**Results for crystals of space group R3c: lattice parameter c and band gap**

We computed the lattice parameter c and band gap of 7 crystals of space group R3c at the TPSS level in VASP 6.6.1, and the table gathers the values.

```
crystal	c (Å)	band gap (eV)
CsPbF3	16.62	3.383
HfZnO3	14.33	3.571
MgHfO3	14.22	5.289
ZnSnO3	14.08	1.302
MgTiO3	13.76	3.413
ZnGeO3	13.19	1.541
MgSiO3	12.45	5.546
```

The lattice parameter c is largest for CsPbF3 (16.62 Å) and smallest for MgSiO3 (12.45 Å). The band gap and the lattice parameter c do not appear to be related in any systematic way here.